Table of maximum atomic spin moment and maximum atomic orbital moment for point defects in crystals that contain silicon

For 15 point defects in crystals that contain silicon, we calculated the maximum atomic spin moment and maximum atomic orbital moment with PBEsol+SOC, using VASP. The results are collected in the table below. The crystal structures had been relaxed with r2SCAN before these calculations.

\begin{tabular}{lrrrr}
\hline
crystal & crystal structure & defect & max. spin moment of an atom (μB) & max. orbital moment of an atom (μB) \\
\hline
SiC & zinc blende & Li-doped, cell of 54 atoms & 0.1 & 0.000 \\
CoSi & P2\_13 & Au-doped, cell of 32 atoms & 0.1 & 0.003 \\
SiGe4SnN8 & I-4 & In-doped, cell of 28 atoms & 0.3 & 0.000 \\
Si5SnN8 & Pm & B-doped, cell of 28 atoms & 0.3 & 0.000 \\
SiGe3Sn2N8 & R3m & Ge vacancy, cell of 27 atoms & 0.5 & 0.002 \\
Si & diamond & Co-doped, cell of 32 atoms & 0.5 & 0.031 \\
Si2SnN4 & Cc & Sn vacancy, cell of 27 atoms & 0.6 & 0.003 \\
Si3Ge3N8 & Cc & Si vacancy (site 1 of 3), cell of 27 atoms & 0.6 & 0.002 \\
ZrSiO4 & I4\_1/amd & Ta-doped, cell of 48 atoms & 0.7 & 0.220 \\
HfSiO4 & I4\_1/amd & Cu-doped, cell of 48 atoms & 0.9 & 0.104 \\
Si2N2O & Cmc2\_1 & V-doped, cell of 40 atoms & 0.9 & 0.017 \\
BaSi2 & Pnma & Ti-doped, cell of 24 atoms & 1.0 & 0.035 \\
Co3Si & P6\_3/mmc & Ga-doped, cell of 24 atoms & 1.1 & 0.048 \\
ZnSiO3 & R-3 & Fe-doped, cell of 40 atoms & 1.7 & 0.005 \\
SiO2 & P6\_322 & Fe-doped, cell of 36 atoms & 3.1 & 0.011 \\
\hline
\end{tabular}

As a rule, though not a strict one, the maximum atomic spin moment increases along with the maximum atomic orbital moment. The trend does not hold for Ta-doped ZrSiO4 and Fe-doped SiO2. Although the maximum atomic orbital moment of Ta-doped ZrSiO4 is larger (0.220 μB versus 0.011 μB), its maximum atomic spin moment (0.7 μB) is smaller than that of Fe-doped SiO2 (3.1 μB). Averaged over the 5 crystals that contain oxygen, the maximum atomic orbital moment is 0.071 μB. For the remaining crystals it is 0.012 μB.